Crystals of space group P4/mmm: maximum zone-centre phonon frequency without LO shift, mean nearest-neighbour distance and formation energy

Values of maximum zone-centre phonon frequency without LO shift, mean nearest-neighbour distance and formation energy for 6 crystals of space group P4/mmm are given below. They were calculated with VASP at the optB88-vdW level. The mean atomic mass is not a calculated result. It follows from the formula.

| crystal | mean atomic mass (u) | max. phonon at Γ, no LO shift (cm⁻¹) | mean nearest-neighbour distance (Å) | formation energy (eV/atom) |
|---|---|---|---|---|
| Al3NiCu2 | 44.46 | 330 | 2.537 | −0.34 |
| Al3NiAg2 | 59.23 | 320 | 2.658 | −0.22 |
| InMo3 | 100.67 | 258 | 2.755 | 0.28 |
| Ta3In | 164.42 | 176 | 2.878 | 0.07 |
| AuPd2Sn | 132.13 | 161 | 2.853 | −0.34 |
| Tl2BrCl | 131.03 | 81 | 3.392 | −1.13 |

Where the maximum zone-centre phonon frequency without LO shift is higher, the mean nearest-neighbour distance is mostly smaller. An exception: Ta3In has a higher maximum zone-centre phonon frequency without LO shift than AuPd2Sn (176 cm⁻¹ against 161 cm⁻¹), yet its mean nearest-neighbour distance of 2.878 Å is larger than the 2.853 Å of AuPd2Sn. For Al3NiCu2 the maximum zone-centre phonon frequency without LO shift is 330 cm⁻¹, the highest value here. For Tl2BrCl it is 81 cm⁻¹, the lowest value.